# Films with (100) faces that contain tellurium, calculated mean nearest-neighbour distance and surface energy

We calculated the mean nearest-neighbour distance and surface energy of 12 films with (100) faces that contain tellurium with SevenNet-l3i5, using SevenNet 0.13.0. The results are collected in the table.

| crystal | crystal structure | film | mean nearest-neighbour distance (Å) | surface energy (J/m²) |
|---|---|---|---|---|
| Cu2SiTe3(100) | Imm2 | 4.2 Å | 2.51 | 0.255 |
| LaCuTeO(100) | P4/nmm | 6.2 Å | 2.43 | 0.543 |
| Pb3TeSe2(100) | Immm | 6.4 Å | 2.91 | 0.092 |
| Sn2Te5(100) | C2/m | 17.5 Å | 2.93 | 0.111 |
| FeCoTe2(100) | Imm2 | 7.9 Å | 2.47 | 0.480 |
| AlGaTeO6(100) | P-42_1m | 4.6 Å | 1.82 | 0.901 |
| TeO3(100) | Pnma | 7.9 Å | 1.90 | 0.965 |
| Sc2GeTe3Se(100) | Imm2 | 5.8 Å | 2.68 | 0.135 |
| Zn4HgTeSe4(100) | Imm2 | 8.4 Å | 2.49 | 0.255 |
| Ga2Te5(100) | I4/m | 7.9 Å | 2.69 | 0.084 |
| MgHg2Te3(100) | I-4m2 | 4.6 Å | 2.77 | 0.113 |
| Mg5Te2S3(100) | I-4m2 | 8.6 Å | 2.51 | 0.405 |

The highest surface energy in the table was found for TeO3(100), at 0.965 J/m². The lowest surface energy was that of Ga2Te5(100), at 0.084 J/m². In most cases, the crystals with the higher surface energy showed the smaller mean nearest-neighbour distance. Sn2Te5(100) and Ga2Te5(100) went against the tendency. The surface energy was higher for Sn2Te5(100) (0.111 J/m²) than for Ga2Te5(100) (0.084 J/m²), while the mean nearest-neighbour distance of Sn2Te5(100) (2.93 Å) was larger than that of Ga2Te5(100) (2.69 Å). Taking only the 3 crystals that contain oxygen gave a mean surface energy of 0.803 J/m². The other crystals averaged 0.214 J/m².